**Crystals that contain strontium: volume per atom, formation energy and band gap on the k-point mesh**

Here we give the volume per atom, formation energy and band gap on the k-point mesh of 13 crystals that contain strontium. The values come from PBE+U calculations in VASP. Zero stands for any gap under 0.1 eV. Unlike the other columns, the mean atomic mass follows directly from the formula.

| crystal | mean atomic mass (u) | volume per atom (Å³) | formation energy (eV/atom) | gap on the k-point mesh (eV) |
|---|---|---|---|---|
| Sr4Ni9O17 (C2) | 38.4 | 12.73 | −1.52 | 0.0 |
| Sr2Mn7Hg3O14 (C2/m) | 53.3 | 14.04 | −1.79 | 0.0 |
| Sr4Co6WO16 (Fmm2) | 42.4 | 17.37 | −2.05 | 1.2 |
| Sr2In2NiO6 (Cmce) | 50.9 | 14.92 | −2.12 | 0.0 |
| SrV6O16 (Amm2) | 28.2 | 11.67 | −2.34 | 0.7 |
| Ba2SrMn3O7 (Pmmm) | 49.2 | 14.94 | −2.52 | 0.0 |
| NaSrV2O6 (P4/mmm) | 30.8 | 11.30 | −2.59 | 0.0 |
| SrCa4Fe2O8 (I4/mmm) | 32.5 | 13.19 | −2.65 | 1.8 |
| Sr5V3Cr2O14 (P1) | 38.3 | 13.90 | −2.82 | 0.7 |
| SrEu2Cl6 (P4_2/mnm) | 67.1 | 34.17 | −2.87 | 3.1 |
| Sr2ScCoO5 (Ima2) | 39.9 | 14.53 | −2.92 | 1.7 |
| SrTa2Cr2O9 (Aea2) | 49.8 | 13.43 | −2.94 | 1.6 |
| Sr3Ta2MnO9 (P-3m1) | 54.9 | 13.69 | −3.28 | 1.9 |

Crystals with a larger band gap on the k-point mesh mostly have a lower formation energy. There are exceptions. Compare Sr4Co6WO16 and NaSrV2O6: band gap on the k-point mesh 1.2 eV and 0.0 eV, formation energy −2.05 eV/atom and −2.59 eV/atom. Here the crystal with the larger band gap on the k-point mesh has the higher formation energy, against the trend.